Computed maximum zone-centre phonon frequency without LO shift, refractive index, band gap and minimum optical phonon frequency of selected crystals that contain titanium

The table lists the maximum zone-centre phonon frequency without LO shift, refractive index, band gap and minimum optical phonon frequency of 12 crystals that contain titanium, calculated with PBEsol in VASP 6.6.1.

| crystal | structure | max. phonon at Γ, no LO shift (cm⁻¹) | long-wavelength refractive index | band gap (eV) | min. optical phonon at Γ (cm⁻¹) |
|---|---|---|---|---|---|
| BaCaTi2O6 | Imm2 | 800 | 2.43 | 2.3 | -102.4 |
| Sc2Ti2O7 | C2/m | 871 | 2.16 | 3.7 | 95.8 |
| HfTi2SiO8 | Pmm2 | 822 | 2.28 | 1.6 | -46.5 |
| TiO2 | P4_12_12 | 998 | 1.80 | 3.3 | 20.9 |
| Zr3TiO8 | I-42m | 729 | 2.41 | 3.4 | 97.8 |
| Ti3SiO8 | Cmmm | 820 | 2.64 | 1.5 | -149.5 |
| SrTiO3 | Imma | 820 | 2.52 | 1.9 | -56.0 |
| Sr2HfTiO6 | I4/m | 816 | 2.29 | 2.7 | -26.5 |
| TiPbSO2 | P4mm | 461 | 3.00 | 0.9 | 107.6 |
| ZrHf2TiO8 | I-42m | 732 | 2.36 | 3.3 | 65.9 |
| CaTiO3 | P4mm | 652 | 2.35 | 2.2 | 134.8 |
| BaTiSO2 | Pmm2 | 758 | 2.58 | 1.4 | -66.8 |

A higher refractive index is mostly accompanied by a smaller band gap. Compared with HfTi2SiO8, Zr3TiO8 has a higher refractive index (2.41 against 2.28), while its band gap is larger (3.4 eV against 1.6 eV). TiPbSO2 has the highest refractive index in the table (3.00), and TiO2 has the lowest refractive index (1.80).

Band gaps calculated with PBEsol are typically smaller than measured values. Phonon frequencies with a negative sign correspond to imaginary modes and mark the structure as unstable in its present form. It is not established by these calculations that all listed crystals can be synthesised, and some of them exist only as models.